**Selenium vacancies, with calculated maximum shift of a host atom and gap between filled and empty levels**

This table holds calculated maximum shift of a host atom and gap between filled and empty levels for 12 selenium vacancies. The method was PBEsol, and the unnamed program.

```
crystal       crystal structure                                                       defect  max. shift of a host atom (Å)  gap between filled and empty levels (eV)
Cd2SeS                   P4/mmm                                 Se vacancy, cell of 31 atoms                            0.1                                     0.000
ZrTiSnSe6                     –  Se vacancy (next to 1 Sn and 2 Zr), sheet, cell of 26 atoms                            0.6                                     0.000
Mg3Zn3SeS5                 P3m1                                 Se vacancy, cell of 47 atoms                            0.6                                     1.477
Ge2SeS                        –                          Se vacancy, sheet, cell of 31 atoms                            0.6                                     0.832
ZnSe                        R3m                   Se vacancy (site 2 of 4), cell of 31 atoms                            0.7                                     1.197
Ga2Se2S                    Imm2                                 Se vacancy, cell of 44 atoms                            0.7                                     1.293
Zn4TeSe3                    R3m                   Se vacancy (site 2 of 3), cell of 31 atoms                            0.8                                     0.669
ZnCd2TeSe2                   Cm         Se vacancy (next to 2 Cd and 2 Zn), cell of 35 atoms                            0.8                                     1.037
MgCd5Se6                   P3m1                   Se vacancy (site 3 of 6), cell of 47 atoms                            0.8                                     1.046
CdCu2SnSe4                I-42m                                 Se vacancy, cell of 31 atoms                            1.1                                     0.000
ZnSe2O5                    Pbcn                                 Se vacancy, cell of 31 atoms                            1.3                                     0.000
Cd3Hg3Te4Se2                 Cm                   Se vacancy (site 1 of 2), cell of 23 atoms                            1.6                                     0.332
```

The gap between filled and empty levels does not follow the maximum shift of a host atom in any evident way here.